We report the change in volume per atom and gap between filled and empty levels of 8 sodium-doped crystals, calculated at the PBE level with Quantum ESPRESSO.

| crystal | crystal structure | defect | change in volume (%) | gap between filled and empty levels (eV) |
|---|---|---|---|---|
| LiHF2 | R-3m | Na-doped, cell of 64 atoms | 2.6 | 7.906 |
| LiAlO2 | P4_12_12 | Na-doped, cell of 32 atoms | 2.9 | 4.438 |
| K2CaC2O6 | R-3m | Na-doped, cell of 44 atoms | −0.3 | 4.181 |
| Sr2LiCoN2 | P4_2/mnm | Na-doped, cell of 24 atoms | 2.8 | 0.395 |
| Pb3TeSe2 | C2/m | Na-doped, cell of 30 atoms | −1.5 | 0.000 |
| ZnCO3 | R-3c | Na-doped, cell of 40 atoms | 2.6 | 0.000 |
| SrTiO3 | cubic perovskite | Na-doped, cell of 40 atoms | −0.4 | 0.000 |
| SrS | rock salt | Na-doped, cell of 32 atoms | −0.4 | 0.000 |

A mean gap between filled and empty levels of 4.246 eV is found for the 3 crystals that contain lithium. The remaining crystals average 0.836 eV. Crystals with a larger change in volume per atom tend to have a larger gap between filled and empty levels as well. For Na-doped Sr2LiCoN2 and Na-doped LiHF2, the trend is reversed: 2.8 % against 2.6 % in change in volume per atom, but 0.395 eV against 7.906 eV in gap between filled and empty levels, so the gap between filled and empty levels of Na-doped Sr2LiCoN2 is smaller.